For 10 crystals of space group P6_3/mmc, formation energy and volume per atom were calculated with r2SCAN, using GPAW. The table gives the results.

| crystal | formation energy (eV/atom) | volume per atom (Å³) |
|---|---|---|
| Zn4AlInO7 | -1.9791 | 11.49 |
| SnO2 | -1.3559 | 28.37 |
| LiSe | -1.0068 | 19.59 |
| V2PC | -0.7949 | 11.11 |
| Nb3AlC2 | -0.6916 | 13.42 |
| Ta3AlC2 | -0.6831 | 13.23 |
| V3AlC2 | -0.6291 | 10.96 |
| HfV4C3 | -0.4800 | 11.24 |
| WMo2N3 | -0.4054 | 9.99 |
| ZnReN2 | 0.0761 | 10.69 |

Of all entries, ZnReN2 shows the highest formation energy (0.0761 eV/atom) and Zn4AlInO7 the lowest (-1.9791 eV/atom). Crystals with a larger volume per atom mostly have a lower formation energy.

Against the trend, LiSe has a larger volume per atom than Zn4AlInO7, 19.59 Å³ against 11.49 Å³, and a formation energy that is higher, -1.0068 eV/atom against -1.9791 eV/atom. Also against the tendency: Ta3AlC2 has a larger volume per atom than V2PC (13.23 Å³ and 11.11 Å³), while its formation energy is higher (-0.6831 eV/atom and -0.7949 eV/atom).